## Computed substitution energy, distance to the site's neighbours and maximum gap near the Fermi level for a set of point defects in crystals that contain sulfur

The table holds substitution energy, distance to the site's neighbours and maximum gap near the Fermi level for 10 point defects in crystals that contain sulfur. The values come from r2SCAN+D3(BJ) calculations run in VASP.

<table>
<tr><th>crystal</th><th>crystal structure</th><th>defect</th><th>substitution energy (eV)</th><th>mean distance to neighbours (Å)</th><th>max. gap near the Fermi level (eV)</th></tr>
<tr><td>BiSI</td><td>Pnma</td><td>Hf-doped, cell of 24 atoms</td><td>-1.53</td><td>2.4277</td><td>2.029</td></tr>
<tr><td>TiS3</td><td>P2_1/m</td><td>Sc-doped, cell of 32 atoms</td><td>-0.06</td><td>2.6250</td><td>0.573</td></tr>
<tr><td>SnS2</td><td>CdI2 type</td><td>Pt-doped, cell of 27 atoms</td><td>0.01</td><td>2.3977</td><td>1.872</td></tr>
<tr><td>HfSnS4</td><td>P3m1</td><td>Zr-doped, cell of 24 atoms</td><td>0.09</td><td>2.5618</td><td>1.447</td></tr>
<tr><td>GeS2</td><td>P4_2/nmc</td><td>Se-doped, cell of 24 atoms</td><td>0.31</td><td>2.3529</td><td>1.220</td></tr>
<tr><td>HfS2</td><td>CdI2 type</td><td>Gd-doped, cell of 27 atoms</td><td>0.90</td><td>2.6981</td><td>1.408</td></tr>
<tr><td>GaS</td><td>P6_3/mmc</td><td>Te-doped, cell of 32 atoms</td><td>1.20</td><td>2.5859</td><td>1.802</td></tr>
<tr><td>MoS2</td><td>P6_3/mmc</td><td>Cr-doped, cell of 24 atoms</td><td>1.23</td><td>2.3218</td><td>0.650</td></tr>
<tr><td>W2SeS3</td><td>P3m1</td><td>P-doped, cell of 24 atoms</td><td>1.33</td><td>2.4036</td><td>0.580</td></tr>
<tr><td>WSeS</td><td>P-3m1</td><td>Br-doped, cell of 24 atoms</td><td>1.51</td><td>2.6450</td><td>0.451</td></tr>
</table>

In this table, maximum gap near the Fermi level and distance to the site's neighbours show no clear relation. The largest distance to the site's neighbours in the table belongs to Gd-doped HfS2 (2.6981 Å), the smallest to Cr-doped MoS2 (2.3218 Å).

The energies are for neutral defects, with the pure elements as the source and sink of atoms.